## Tungsten-doped crystals: change in volume per atom, maximum atomic spin moment and distance to the site's neighbours

The table below gives the change in volume per atom, maximum atomic spin moment and distance to the site's neighbours of 6 tungsten-doped crystals, calculated with r2SCAN in VASP 6.6.1.

```
crystal,crystal structure,defect,change in volume (%),max. spin moment of an atom (μB),mean distance to neighbours (Å)
Ba2FeMoO6,Fm-3m,"W-doped, cell of 40 atoms",0.26,3.890,1.9373
TaAlCo2,Heusler,"W-doped, cell of 32 atoms",-0.36,1.218,2.5335
Fe,bcc,"W-doped, cell of 32 atoms",0.04,2.702,2.5166
Cs2ReCl6,Fm-3m,"W-doped, cell of 36 atoms",-0.01,2.483,2.3920
Rb3Cr2Cl9,P6_3/mmc,"W-doped, cell of 28 atoms",0.77,2.922,2.4353
Zr4Co7Si6,Im-3m,"W-doped, cell of 34 atoms",-1.21,0.671,2.6916
```

On the whole, maximum atomic spin moment and change in volume per atom move in the same direction here. Crystals with a larger maximum atomic spin moment mostly show a larger change in volume per atom. The tendency does not hold everywhere. Take W-doped Ba2FeMoO6 and W-doped Rb3Cr2Cl9: W-doped Ba2FeMoO6 has the larger maximum atomic spin moment, 3.890 μB against 2.922 μB, but its change in volume per atom of 0.26 % is smaller than the 0.77 % of W-doped Rb3Cr2Cl9. If we sort the table by change in volume per atom, W-doped Rb3Cr2Cl9 comes out on top with 0.77 % and W-doped Zr4Co7Si6 at the bottom with -1.21 %.